Effective electron mass and minimum direct gap, calculated with r2SCAN+rVV10 in VASP 6.6.1, for 7 crystals that contain nitrogen. Values are below. Relaxation was done separately, with r2SCAN. Not computed: mean atomic mass. It is fixed by the formula.

```
crystal           mean atomic mass (u)  electron mass (mₑ)  minimum direct gap (eV)
GaB4N5 (R3m)                     18.30               0.488                      3.4
Si2GeN4 (Imma)                   26.40               0.323                      2.4
YAl4N5 (I4/mmm)                  26.69               0.248                      1.1
Si2SnN4 (Imma)                   32.99               0.366                      2.3
ScAlGa2N4 (Cmmm)                 33.43               0.224                      1.0
Mg2TaN3 (C2/m)                   45.26               0.408                      1.9
YScIn2N4 (I-4m2)                 52.44               0.207                      1.7
```

GaB4N5 has the largest minimum direct gap in the table, 3.4 eV. ScAlGa2N4 has the smallest, 1.0 eV. Trend: larger effective electron mass, larger minimum direct gap. It holds for most rows, not all. Not all pairs follow. For Mg2TaN3, effective electron mass is 0.408 mₑ and minimum direct gap is 1.9 eV. For Si2GeN4, effective electron mass is 0.323 mₑ and minimum direct gap is 2.4 eV. So the larger effective electron mass comes with the smaller minimum direct gap here.